For 8 point defects in crystals that contain oxygen, the maximum gap near the Fermi level and maximum atomic spin moment listed here were obtained from calculations with LDA, carried out in Quantum ESPRESSO. These calculations start from structures that had been relaxed with r2SCAN.

| crystal | crystal structure | defect | max. gap near the Fermi level (eV) | max. spin moment of an atom (μB) |
|---|---|---|---|---|
| Ba2LaTaO6 | R-3 | Mo-doped, cell of 40 atoms | 2.5 | 0.44 |
| SrHfO3 | Cmcm | 8.33% N | 2.5 | 0.58 |
| ScTaO4 | P2/c | Hf-doped, cell of 24 atoms | 4.0 | 0.11 |
| SrSiO3 | C2/c | Sb-doped, cell of 30 atoms | 2.1 | 0.24 |
| SiGeN2O | Cc | 16.7% Ga | 3.5 | 0.12 |
| SiO2 | P3_221 | Ga-doped, cell of 27 atoms | 5.2 | 0.15 |
| Ta2O5 | Pmmn | 25% Al | 1.2 | 0.83 |
| Ba2ZrSnO6 | P4/mmm | 8.33% N | 2.4 | 0.60 |

At the upper end of the range in maximum gap near the Fermi level stands Ga-doped SiO2, with 5.2 eV. At the lower end stands Ta2O5 with 25% Al, with 1.2 eV. The maximum gap near the Fermi level generally decreases as the maximum atomic spin moment increases. Where the maximum atomic spin moment is larger, the maximum gap near the Fermi level is for the most part smaller. Compare SrHfO3 with 8.33% N and Sb-doped SrSiO3: the maximum atomic spin moment is larger for SrHfO3 with 8.33% N (0.58 μB against 0.24 μB), whereas the maximum gap near the Fermi level of SrHfO3 with 8.33% N is larger (2.5 eV against 2.1 eV). This does not follow the tendency.